**Table of volume per atom and density for crystals of space group R-3m**

Below are the volume per atom and density of 10 crystals of space group R-3m. The calculations used PBE as implemented in VASP. No calculation is needed for the mean atomic mass, since the formula determines it.

| crystal | volume per atom (Å³) | mean atomic mass (u) | density (g/cm³) |
|---|---|---|---|
| KMgBe6 | 16.90 | 15 | 1.44 |
| Mg2O | 13.68 | 22 | 2.61 |
| BeAs | 14.20 | 42 | 4.91 |
| KLiBr2 | 28.57 | 51 | 2.99 |
| Li3V3Sb2 | 15.60 | 52 | 5.55 |
| Ga2Se | 22.78 | 73 | 5.31 |
| Y3Se2 | 26.65 | 85 | 5.29 |
| SrNb | 26.33 | 90 | 5.69 |
| Cd2Se3 | 26.16 | 92 | 5.86 |
| Tl | 31.18 | 204 | 10.88 |

The density and the mean atomic mass tend to rise together: a higher density usually comes with a higher mean atomic mass. Li3V3Sb2 and Y3Se2 run counter to this tendency. The density of Li3V3Sb2 (5.55 g/cm³) exceeds that of Y3Se2 (5.29 g/cm³), whereas the mean atomic mass of Li3V3Sb2 (52 u) is lower than that of Y3Se2 (85 u).

Comparing Y3Se2 with Li3V3Sb2, the heavier atoms point to a higher density for Y3Se2. The larger volume per atom of Y3Se2, 26.65 Å³ against 15.60 Å³, reverses this and makes Y3Se2 the less dense crystal. Of all entries, Tl has the highest density (10.88 g/cm³) and KMgBe6 the lowest density (1.44 g/cm³).